### Density of states near the Fermi level, volume per atom and formation energy in crystals of space group R-3m that contain palladium

The density of states near the Fermi level, volume per atom and formation energy of 7 crystals of space group R-3m that contain palladium follow. They were calculated with VASP, using LDA.

| crystal | DOS within 0.2 eV of the Fermi level (states/eV per atom) | volume per atom (Å³) | formation energy (eV/atom) |
|---|---|---|---|
| NiPd | 1.632 | 12.4 | 0.09 |
| Fe3Pd | 0.972 | 12.0 | 0.17 |
| Hf2Al3Pd | 0.909 | 16.3 | -0.65 |
| ZnPd3 | 0.768 | 13.9 | -0.26 |
| ZnPd | 0.374 | 13.8 | -0.42 |
| Li2Zn4PdPt | 0.295 | 13.1 | -0.52 |
| CoPdSi4 | 0.173 | 13.8 | -0.47 |

There is a negative tendency. Where the volume per atom is larger, the formation energy is mostly lower. Not every pair fits. For ZnPd3 the volume per atom is 13.9 Å³ and the formation energy is -0.26 eV/atom. For Li2Zn4PdPt they are 13.1 Å³ and -0.52 eV/atom. The formation energy of ZnPd3 is higher, although its volume per atom is larger. The volume per atom is largest for Hf2Al3Pd, 16.3 Å³, and smallest for Fe3Pd, 12.0 Å³.